# Crystals that contain chromium: maximum atomic spin moment and volume per atom

The data set covers 13 crystals that contain chromium. Their maximum atomic spin moment and volume per atom are computed values, from PBE+U calculations run in VASP. The mean atomic mass is not a calculated result. It follows directly from the chemical formula.

| crystal | structure | max. spin moment of an atom (μB) | volume per atom (Å³) | mean atomic mass (u) |
|---|---|---|---|---|
| Na5Cr2F13 | C2/m | 2.10 | 12.66 | 23.30 |
| NaLi2Cr6O12 | P-3 | 2.71 | 10.02 | 25.75 |
| Ca2V2CrO9 | P2_1 | 1.07 | 13.33 | 27.00 |
| V2MnCrO6 | P2_1/m | 4.59 | 10.38 | 30.48 |
| LaCr7O12 | C2/m | 3.06 | 10.66 | 34.74 |
| BaVCrO4 | Pmmn | 2.92 | 14.23 | 43.47 |
| Cr2W2O9 | Fddd | 2.86 | 13.74 | 47.36 |
| EuCrC3 | Pmma | 6.68 | 15.11 | 48.00 |
| Cr2NiAg3O6 | C2/m | 2.93 | 12.39 | 48.52 |
| LaGdCr2O6 | P4/mmm | 6.85 | 11.78 | 49.61 |
| CrTlSnF7 | Cmcm | 3.77 | 15.85 | 50.81 |
| Cs3CrF7 | P4/mbm | 2.00 | 21.30 | 53.06 |
| CsBaCrO3 | Cmce | 3.00 | 20.15 | 61.71 |

Sorting the table by volume per atom shows that the mean atomic mass is mostly higher where the volume per atom is larger, though not in every case. BaVCrO4 and LaGdCr2O6 go against this tendency. The volume per atom of BaVCrO4 is larger (14.23 Å³ compared with 11.78 Å³), but its mean atomic mass, at 43.47 u, is lower than the 49.61 u of LaGdCr2O6. Likewise, Na5Cr2F13 has a larger volume per atom than V2MnCrO6 (12.66 Å³ versus 10.38 Å³), whilst its mean atomic mass is lower (23.30 u versus 30.48 u). Averaged over the 3 entries that contain fluorine, the volume per atom is 16.60 Å³, compared with 13.18 Å³ for the rest.